### Maximum gap near the Fermi level and defect formation energy for a set of point defects in crystals that contain gallium

This table contains maximum gap near the Fermi level and defect formation energy of 10 point defects in crystals that contain gallium. The values come from PBE calculations run in VASP 6.6.1.

| crystal | crystal structure | defect | max. gap near the Fermi level (eV) | defect formation energy (eV) |
|---|---|---|---|---|
| ScGaS3 | – | Sc-on-Ga antisite, sheet, cell of 35 atoms | 1.2 | -2.220 |
| AlGa5As5P | Pm | Al-on-Ga antisite (site 2 of 5), cell of 24 atoms | 0.7 | -0.306 |
| Ga4InP5 | Imm2 | In-on-Ga antisite (site 2 of 2), cell of 30 atoms | 1.2 | 0.498 |
| Ga2O3 | C2/m | O vacancy (site 3 of 3), cell of 29 atoms | 1.9 | 1.142 |
| Al3GaSb4 | Cm | Sb-on-Al antisite (site 3 of 3), cell of 32 atoms | 0.4 | 1.651 |
| GaInAsP | R3m | In-on-As antisite, −0.75% biaxial strain in the (0001) plane, cell of 28 atoms | 0.4 | 2.396 |
| Li2AlGaTe4 | I-4 | Al vacancy, cell of 31 atoms | 1.1 | 3.103 |
| Al2Ga3InP6 | Cm | Al vacancy (site 2 of 2), cell of 23 atoms | 1.0 | 4.552 |
| Al2GaBN4 | Aem2 | Ga vacancy, cell of 31 atoms | 1.9 | 5.947 |
| GaInO3 | R-3 | In vacancy, cell of 39 atoms | 1.5 | 7.614 |

The defect formation energy ranges from -2.220 eV for the Sc-on-Ga antisite in ScGaS3 to 7.614 eV for the In vacancy in GaInO3. In this table, maximum gap near the Fermi level and defect formation energy appear unrelated.

All defects considered are neutral. Their energies are given for atoms exchanged with the pure elements.